# Table of mean nearest-neighbour distance and density for crystals that contain oxygen

For 16 crystals that contain oxygen, the mean nearest-neighbour distance and density were calculated with PET-MAD-S 1.6+D3(BJ), using UPET, and the results are collected in the following table. The column with the mean atomic mass requires no calculation, since it is determined by the formula alone.

```
crystal,structure,mean nearest-neighbour distance (Å),mean atomic mass (u),density (g/cm³)
FeC5O5,C2/c,1.20,17.8,2.0
GaAgH4O4,P2/m,1.21,24.6,4.5
SiGeO4,I4_1md,1.78,27.5,5.4
SiGe3O8,P2/m,1.83,31.2,5.8
Li5AlO4,Pmmn,1.83,12.6,2.3
Li2TiMoO6,R3,1.85,25.4,4.3
TaNbO5,Cm,1.87,50.6,6.1
TaNbO5,Pmn2_1,1.87,50.6,6.1
GaCuO2,P6_3/mmc,1.88,41.3,6.4
ScAl2GaO6,R3,1.90,26.5,4.6
LiTaO3,R3c,1.93,47.2,7.6
Li3Zn2SbO6,C2/m,2.04,30.8,5.4
Na2HgO2,I4/mmm,2.10,55.7,6.2
MgZrO3,I4/mcm,2.11,32.7,4.4
Sr2HfTiO6,P4/mmm,2.14,49.8,6.4
K2O,antifluorite,2.73,31.4,2.5
```

The density is highest for LiTaO3, at 7.6 g/cm³, and lowest for FeC5O5, at 2.0 g/cm³. In general, a higher mean atomic mass goes together with a higher density. K2O and ScAl2GaO6 form an exception: with mean atomic mass values of 31.4 u and 26.5 u, the density of K2O (2.5 g/cm³) is lower than that of ScAl2GaO6 (4.6 g/cm³). K2O has heavier atoms than ScAl2GaO6, yet it is less dense. The reason is that each atom occupies more volume, at 20.929 Å³ against 9.481 Å³. Of the crystals in the table, 3 contain tantalum. Their mean density is 6.6 g/cm³, and that of the others 4.6 g/cm³. With mean atomic mass values of 31.2 u and 31.4 u, SiGe3O8 and K2O are close in this respect. Their densities, 5.8 g/cm³ and 2.5 g/cm³, are not. Some of these crystals exist only on paper, and calculations of this kind do not show whether all of them can be made.